Change in volume per atom and distance to the site's neighbours in a set of point defects in crystals that contain nickel

The table lists the change in volume per atom and distance to the site's neighbours of 6 point defects in crystals that contain nickel, calculated with r2SCAN in the unnamed plane-wave code.

\begin{tabular}{lrrrr}
\hline
crystal & crystal structure & defect & change in volume (\%) & mean distance to neighbours (Å) \\
\hline
LaNiBN & P4/nmm & 12.5\% S & 2.98 & 1.925 \\
Na2NiO2 & Immm & Au-doped, cell of 35 atoms & 3.11 & 2.154 \\
CoNiSi4 & P4/mmm & Pt-doped, cell of 24 atoms & 2.87 & 2.439 \\
Ni3Pt & Cu3Au type & Ir-doped, cell of 32 atoms & -0.14 & 2.545 \\
V3Ni & Pm-3n & Ti-doped, cell of 32 atoms & 0.70 & 2.724 \\
ScNi2 & cubic Laves & Ti-doped, cell of 24 atoms & -1.10 & 2.831 \\
\hline
\end{tabular}

The distance to the site's neighbours of Ti-doped ScNi2, 2.831 Å, is the largest value in the table, and that of LaNiBN with 12.5% S, 1.925 Å, is the smallest. The distance to the site's neighbours and the change in volume per atom tend to move in opposite directions: a larger distance to the site's neighbours usually goes with a smaller change in volume per atom. An exception is Au-doped Na2NiO2, whose distance to the site's neighbours of 2.154 Å is larger than that of LaNiBN with 12.5% S (1.925 Å), while its change in volume per atom, 3.11 %, is larger than that of LaNiBN with 12.5% S, 2.98 %.